In VASP, with r2SCAN, the formation energy and density were calculated for 11 crystals that contain phosphorus, and the table reports the results.

| crystal | structure | formation energy (eV/atom) | density (g/cm³) |
|---|---|---|---|
| Al6As3P2N | P31m | −0.7143 | 3.3 |
| In7As3P4 | R3m | −0.3735 | 5.1 |
| Zn3BiAs2P | P-6m2 | 0.0965 | 5.2 |
| CaLaPO | R-3m | −2.3208 | 4.1 |
| In5Sb2AsP2 | Cm | −0.2927 | 5.3 |
| K2AgP | Cmcm | −0.4460 | 3.2 |
| Li4ZnP2 | R-3m | −0.6805 | 2.0 |
| In6BAs2P5 | I4mm | 0.0499 | 5.7 |
| InB2SbP2 | P3m1 | 0.1715 | 4.8 |
| Al3SbAsP | C222_1 | −0.4959 | 3.6 |
| Al2In3Sb2P3 | Cm | −0.3562 | 4.5 |

The formation energy and the density tend to rise together: crystals with a higher formation energy mostly show a higher density. Compare K2AgP and CaLaPO. Although the formation energy of K2AgP is higher (−0.4460 eV/atom against −2.3208 eV/atom), its density (3.2 g/cm³) is lower than the 4.1 g/cm³ of CaLaPO.

Likewise, InB2SbP2 has a higher formation energy than In5Sb2AsP2 (0.1715 eV/atom and −0.2927 eV/atom, respectively), but the density of InB2SbP2 is lower, at 4.8 g/cm³ against 5.3 g/cm³. Among these crystals, InB2SbP2 has the highest formation energy, at 0.1715 eV/atom, while CaLaPO has the lowest, at −2.3208 eV/atom.